### Worked example: minimum direct gaps of crystals that contain tellurium

The table below lists the calculated minimum direct gaps of 14 crystals that contain tellurium, obtained with G0W0@PBE in VASP. Before these calculations, all structures were relaxed with a different method, r2SCAN+rVV10. Keep in mind that the mean atomic mass follows from the formula alone.

```
crystal,minimum direct gap (eV),mean atomic mass (u)
Ge2Bi2Te5 (P-3m1),0.89,133.5
GeSnTeSe (Pmc2_1),0.88,99.5
WTeSe (P6_3mc),1.63,130.1
WMoTeSe3 (Cm),1.53,107.4
W4TeSe3S4 (Pm),1.59,102.3
Ge4TeSe3 (Pm),1.11,81.9
W2TeS3 (P3m1),1.42,98.6
MoTeSe (P6_3mc),1.54,100.8
MgSnTeS (R3m),1.21,75.7
W2Te2SeS (P3m1),1.47,122.3
Ge2TeSe (P2_1/m),0.44,88.0
Mo4Te7Se (Pm),1.11,113.0
W4Te7Se (Pm),1.20,142.3
Mo2TeS3 (P3m1),1.24,69.3
```

Reading down the column, WTeSe has the largest minimum direct gap, 1.63 eV, and Ge2TeSe the smallest, 0.44 eV. No clear connection between minimum direct gap and mean atomic mass can be read from these values. Among the crystals, 4 contain germanium. Their mean minimum direct gap is 0.83 eV, while that of the others is 1.39 eV. Both MgSnTeS and W4Te7Se have close values of minimum direct gap (1.21 eV and 1.20 eV), yet MgSnTeS has a mean atomic mass of 75.7 u and W4Te7Se one of 142.3 u.